### The density and volume per atom of crystals that contain aluminium from calculations

Below, the table shows the density and volume per atom of 13 crystals that contain aluminium, as we calculate them with SevenNet-0 in SevenNet. We do not calculate the mean atomic mass. We take it from the formula of each crystal.

| crystal | density (g/cm³) | mean atomic mass (u) | volume per atom (Å³) |
|---|---|---|---|
| Al3GaP4 (P-43m) | 2.730 | 34 | 20.9 |
| BaHfAl6Ni4 (P6/mmm) | 6.052 | 59 | 16.3 |
| AlPd (R-3m) | 7.245 | 67 | 15.3 |
| AlPt (P2_13) | 12.408 | 111 | 14.9 |
| Al3Ni (Cu3Au type) | 4.091 | 35 | 14.2 |
| Al6SbN5 (P3m1) | 3.747 | 29 | 13.1 |
| AlNi (Pmmn) | 5.867 | 43 | 12.1 |
| Lu4ScAl2GaO12 (R3) | 7.530 | 53 | 11.7 |
| AlGa2N3 (P6_3mc) | 5.084 | 35 | 11.3 |
| ScAl2InN4 (P2/m) | 5.420 | 34 | 10.3 |
| AlWB3 (Cm) | 7.850 | 49 | 10.3 |
| ScAlN2 (I4_1/amd) | 4.087 | 25 | 10.2 |
| AlB3N4 (P-43m) | 3.388 | 14 | 7.1 |

At 12.408 g/cm³, the density of AlPt is the highest density in the table. The lowest density belongs to Al3GaP4, with 2.730 g/cm³. Crystals with a higher density tend to have a higher mean atomic mass as well. ScAlN2 does not follow this trend. Its density is higher than that of Al3GaP4 (4.087 g/cm³ against 2.730 g/cm³), but its mean atomic mass is lower (25 u against 34 u). The volume per atom explains the result. It is 20.9 Å³ for Al3GaP4 and 10.2 Å³ for ScAlN2. Density is mean atomic mass divided by this volume, so the roomier structure of Al3GaP4 makes it the less dense crystal despite its heavier atoms.

Some of these crystals exist only on paper, and calculations like these do not reveal whether all of them can be made.